**The minimum direct gaps of crystals that contain lithium**

In this example, GPAW and HSE06@PBE were used to calculate the minimum direct gaps for 16 crystals that contain lithium, and the results are collected in the table below. These calculations start from structures that had already been relaxed with r2SCAN. Unlike the other columns, the mean atomic mass comes from the formula alone, not from the calculations.

```
crystal,structure,minimum direct gap (eV),mean atomic mass (u)
LiZnSb,P6_3mc,1.00,65
LiBiTeO6,Imma,1.71,49
LiNbO2,P6_3/mmc,2.41,33
LiMgAs,half-Heusler,2.48,35
NaLiSiH6,F-43m,3.06,7
CsLiS,P6_3/mmc,3.25,57
CsLiSn4Cl10,I422,3.76,61
LiInO2,I4_1/amd,4.01,38
LiCdCl3,cubic perovskite,4.05,45
Li6ZnS4,P6_3mc,4.06,21
Li4AlGa3O8,P1,5.45,24
Li2TaNbO6,R3,5.59,38
LiNO3,R-3c,5.60,14
Li2GeO3,Cmc2_1,5.71,22
LiLaZrHfO6,I-4,5.78,51
Cs2LiLuCl6,Fm-3m,6.81,66
```

Looking down the column, Cs2LiLuCl6 has the largest minimum direct gap in the table (6.81 eV), while LiZnSb has the smallest (1.00 eV). Next, look at minimum direct gap against mean atomic mass. Here the values do not follow any clear pattern.